In this experiment 8 crystals of space group P2_13 that contain germanium were calculated with SevenNet-0 in SevenNet, and their lattice parameter a and density are set out below. The mean atomic mass is fixed by the composition and is not an outcome of the calculations.

| crystal | a (Å) | mean atomic mass (u) | density (g/cm³) |
|---|---|---|---|
| NiGe | 4.705 | 66 | 8.4 |
| FeGe | 4.664 | 64 | 8.4 |
| RhGe | 4.940 | 88 | 9.7 |
| MoGe | 5.004 | 84 | 8.9 |
| PdGe | 5.070 | 90 | 9.1 |
| CrGe | 4.775 | 62 | 7.6 |
| RuGe | 4.898 | 87 | 9.8 |
| CoGe | 4.652 | 66 | 8.7 |

On the whole, the density is higher where the mean atomic mass is higher. An exception is PdGe: its mean atomic mass is higher than that of RuGe (90 u against 87 u), yet its density is lower (9.1 g/cm³ against 9.8 g/cm³). Although its atoms are heavier, PdGe is the less dense of the two because they take up more room, with a volume per atom of 16.292 Å³ against 14.689 Å³ for RuGe. The density ranges from 7.6 g/cm³ for CrGe to 9.8 g/cm³ for RuGe.